**Films with (110) faces, calculated maximum atomic spin moment and density of states near the Fermi level**

The table lists maximum atomic spin moment and density of states near the Fermi level for 13 films with (110) faces, calculated with r2SCAN in VASP 6.6.1. All geometries come from an earlier relaxation with PBE.

```
crystal,crystal structure,film,max. spin moment of an atom (μB),DOS within 0.2 eV of the Fermi level (states/eV per atom)
FeCoNi2(110),Pmm2,6.1 Å,3.12,0.897
Al2CoPt(110),P4/mmm,4.2 Å,1.42,0.508
MnFe2Co(110),P4mm,6.0 Å,3.73,0.808
FeRu2Si(110),Heusler,8.3 Å,3.29,0.731
FeCo(110),CsCl type,8.0 Å,3.09,0.475
Mn3Si(110),Fm-3m,6.0 Å,3.08,0.896
Al2Fe3Ru3(110),–,"8 Å, Ru at the surface",2.76,0.803
MnCo3(110),Pmmm,8.1 Å,3.88,0.787
CrAu4(110),I4/m,4.6 Å,3.89,0.413
MnGa(110),P4/mmm,15.3 Å,3.72,0.521
TiCrN2(110),P4/mmm,4.2 Å,3.00,0.372
AlCoCu(110),half-Heusler,5.9 Å,1.83,0.521
AlFe(110),CsCl type,6.1 Å,2.60,0.799
```

Of all crystals here, FeCoNi2(110) has the highest density of states near the Fermi level and TiCrN2(110) the lowest. Between the density of states near the Fermi level and the maximum atomic spin moment of these crystals no clear connection appears. Averaged over the 6 crystals that contain iron, the density of states near the Fermi level is 0.752 states/eV per atom. The remaining crystals average 0.574 states/eV per atom.